**Calculated mean nearest-neighbour distance and band gap for crystals that contain cadmium**

Calculations with PBEsol in VASP gave the mean nearest-neighbour distance and band gap of 13 crystals that contain cadmium, which are collected in the table. The column for mean atomic mass is obtained from the formula of each crystal and not from the calculations.

```
crystal         structure  mean nearest-neighbour distance (Å)  mean atomic mass (u)  band gap (eV)
SrHfCd4Sb4           P2/m                                 2.96                   120          0.000
Ga5Cd3               Pmm2                                 2.95                    86          0.000
SrCdFeBi           I4/mmm                                 2.93                   116          0.000
Zn3CdTe4               Cm                                 2.65                   102          0.960
Cd4Hg2Se3S3          P3m1                                 2.57                    99          0.000
Mg5Cd3S8             Cmm2                                 2.46                    45          2.231
LiCdN        half-Heusler                                 2.30                    44          0.000
ZnCd4O5              R-3m                                 2.30                    60          0.000
HfCdO3             I4/mcm                                 2.12                    68          1.221
MgCd3Sn2O8             Pm                                 2.12                    52          0.925
MgAlIn3CdO8           R3m                                 2.03                    45          1.603
Mg2Zn3Cd3O8            Pm                                 2.01                    44          0.497
Rb2CdSeSO6            R3m                                 1.93                    45          3.434
```

Of all entries, SrHfCd4Sb4 has the largest mean nearest-neighbour distance (2.96 Å) and Rb2CdSeSO6 the smallest (1.93 Å). In general, the mean atomic mass is higher where the mean nearest-neighbour distance is larger. Against the tendency, Mg5Cd3S8 shows a larger mean nearest-neighbour distance than HfCdO3 (2.46 Å against 2.12 Å) together with a lower mean atomic mass (45 u against 68 u). A nearly equal mean nearest-neighbour distance (2.96 Å for SrHfCd4Sb4, 2.95 Å for Ga5Cd3) does not bring an equal mean atomic mass here: the values are 120 u and 86 u.